A comparison of formation energy, density and mean nearest-neighbour distance across crystals that contain titanium

Here we consider 14 crystals that contain titanium and report their formation energy, density and mean nearest-neighbour distance, which were calculated at the HSE06 level with the unnamed plane-wave code.

| crystal | structure | formation energy (eV/atom) | density (g/cm³) | mean nearest-neighbour distance (Å) |
|---|---|---|---|---|
| Ti3WO8 | Immm | -2.816 | 6.0 | 1.94 |
| Ti4CN2 | I4/mmm | -1.429 | 5.1 | 2.06 |
| TiMoN2 | P312 | -1.019 | 7.4 | 2.13 |
| TiMoSi4 | F222 | -0.539 | 5.2 | 2.49 |
| Ti2Mo2SiGe | P4mm | -0.494 | 6.9 | 2.56 |
| Ti3Ir | Pm-3n | -0.614 | 9.0 | 2.56 |
| TiAl5Cu | P4/mmm | -0.228 | 3.7 | 2.57 |
| TiTaSi | P4/nmm | -0.573 | 8.7 | 2.59 |
| Ti3TaGe2 | I4mm | -0.574 | 8.1 | 2.63 |
| Ti2Pd | P4/nmm | -0.367 | 6.9 | 2.68 |
| Ti2CuMo | P4/mmm | -0.096 | 7.0 | 2.68 |
| Ti2TaMo3 | P4/mmm | -0.012 | 9.8 | 2.74 |
| TiNbMo2 | F-43m | -0.024 | 8.6 | 2.75 |
| Ti6Ta | I4/mmm | 0.170 | 6.4 | 2.78 |

A higher formation energy generally goes along with a larger mean nearest-neighbour distance in this set. An example of an exception is provided by Ti2Mo2SiGe and Ti3TaGe2. The formation energy is higher for Ti2Mo2SiGe (-0.494 eV/atom) than for Ti3TaGe2 (-0.574 eV/atom), but the mean nearest-neighbour distance is smaller for Ti2Mo2SiGe, at 2.56 Å against 2.63 Å. The mean nearest-neighbour distance ranges from 1.94 Å for Ti3WO8 to 2.78 Å for Ti6Ta.